This table gives calculated band gap and electron affinity for 12 films that contain antimony. The calculations used PBE and were run in CP2K 2026.2.

```
crystal,crystal structure,film,band gap (eV),electron affinity (eV)
TlSbTe2(11-20),R-3m,9.0 Å,0.876,3.69
Al3In2SbAs4(11-20),R3m,8.5 Å,1.134,3.98
AlGaIn2Sb4(010),Cm,6.8 Å,0.229,4.49
HfZnSb2(11-20),R3m,4.5 Å,0.610,4.45
Al2GaSb3(010),Imm2,19.8 Å,0.612,4.09
SrSb2O6(11-20),P-31m,10.7 Å,1.865,5.36
Ga3Sb2As(11-20),P3m1,8.6 Å,0.687,3.95
Sb4Te5Se(010),Cm,6.3 Å,0.525,3.80
AlGaSbP(11-20),P3m1,8.2 Å,1.174,3.97
In2SbP(11-20),P3m1,17.8 Å,0.217,4.35
In3SbAs2(110),–,"13 Å, Sb at the surface",0.264,4.22
BaSb2O6(11-20),P-31m,10.8 Å,2.040,5.04
```

Of all entries, SrSb2O6(11-20) has the largest electron affinity (5.36 eV) and TlSbTe2(11-20) the smallest electron affinity (3.69 eV). Sorting by electron affinity leaves the band gap scattered without a visible pattern.